Calculated density, band gap and lattice parameter a of crystals of space group Pmn2_1 that contain nitrogen

The density, band gap and lattice parameter a in this table were calculated for 7 crystals of space group Pmn2_1 that contain nitrogen with rev-vdW-DF2. The calculations were run in VASP.

| crystal | density (g/cm³) | band gap (eV) | a (Å) |
|---|---|---|---|
| SiCN2 | 3.1 | 1.6 | 2.642 |
| Al2NCl | 2.5 | 1.0 | 2.960 |
| Ge2BrN | 5.1 | 0.9 | 3.464 |
| Ge2NCl | 4.5 | 0.8 | 3.361 |
| Tl2NCl | 7.9 | 0.6 | 3.569 |
| NbBrN | 4.8 | 0.0 | 3.245 |
| NbNCl | 4.2 | 0.0 | 3.125 |

As a rule, though with some exceptions, the crystals with the larger lattice parameters a also have the higher densities. Al2NCl goes against this trend. Its lattice parameter a is larger than that of SiCN2, 2.960 Å against 2.642 Å. Yet its density is lower, 2.5 g/cm³ against 3.1 g/cm³. Among these crystals, Tl2NCl has the largest lattice parameter a, at 3.569 Å, and SiCN2 the smallest, at 2.642 Å.